Listed below are 15 films with (11-20) faces together with their density of states near the Fermi level and work function, as calculated with HSE06 in the unnamed plane-wave code. The crystal structures had been relaxed beforehand with r2SCAN.

```
crystal	crystal structure	film	DOS within 0.2 eV of the Fermi level (states/eV per atom)	work function (eV)
Pd2Te3(11-20)	R-3	10.6 Å	0.354	5.12
Ti2GaC(11-20)	P6_3/mmc	7.6 Å	0.490	2.98
Sc4GaPt3(11-20)	R-3m	11.6 Å	0.447	3.78
Ta2AlC(11-20)	P6_3/mmc	7.7 Å	0.477	3.74
Hf2AlN(11-20)	P6_3/mmc	7.9 Å	0.396	3.23
NbGe2(11-20)	P6_222	10.7 Å	0.370	4.12
Sb3Te2(11-20)	R-3m	10.5 Å	0.292	4.85
AgSnBi(11-20)	R-3m	9.0 Å	0.349	4.45
AuPd2Te6(11-20)	P-31m	14.2 Å	0.278	4.61
Al6Cu3Ir(11-20)	P3m1	4.1 Å	0.378	4.66
Ti6NO2(11-20)	P-31m	5.1 Å	0.719	3.37
Zr2S(11-20)	CdI2 type	3.5 Å	1.067	3.65
ScTe(11-20)	NiAs type	18.2 Å	0.501	3.30
NbS(11-20)	NiAs type	9.8 Å	0.669	3.92
YGaPt2(11-20)	P6_3/mmc	10.8 Å	0.383	3.93
```

There is a general tendency for the work function to be smaller where the density of states near the Fermi level is higher. One exception is NbS(11-20): its density of states near the Fermi level of 0.669 states/eV per atom is higher than that of Hf2AlN(11-20) (0.396 states/eV per atom), but its work function, 3.92 eV, is larger than the 3.23 eV of Hf2AlN(11-20). Likewise, Zr2S(11-20) and Ti2GaC(11-20) do not follow the general pattern: the density of states near the Fermi level is higher for Zr2S(11-20) (1.067 states/eV per atom) than for Ti2GaC(11-20) (0.490 states/eV per atom), while the work function is larger for Zr2S(11-20) (3.65 eV) than for Ti2GaC(11-20) (2.98 eV). In this set, no crystal exceeds Zr2S(11-20) in density of states near the Fermi level (1.067 states/eV per atom), and none falls below AuPd2Te6(11-20) (0.278 states/eV per atom).